The effective electron masses of 6 crystals that contain arsenic were calculated with PW91 in FLEUR MaX-R8.1, and the results are collected in the following table. The crystal structures used here had been relaxed beforehand with another method, PBE. Note that the column for the mean atomic mass comes from the formula alone and not from the calculations.

```
crystal	mean atomic mass (u)	electron mass (mₑ)
AlIn2AsP2 (P3m1)	65.6	0.05
AlGa2As2P (P3m1)	57.9	0.07
AlGa2AsP2 (P3m1)	50.5	0.10
Al2SbAs (P-4m2)	62.7	0.11
Li4AsH (I4_1/a)	17.3	0.32
Al3BAs2P2 (Pmm2)	37.9	0.36
```

If we order the crystals by effective electron mass, the mean atomic mass mostly decreases along the list, so a larger effective electron mass tends to come with a lower mean atomic mass. One exception is Al2SbAs compared with AlGa2As2P. Its effective electron mass of 0.11 mₑ exceeds the 0.07 mₑ of AlGa2As2P, while its mean atomic mass of 62.7 u is higher than the 57.9 u of AlGa2As2P.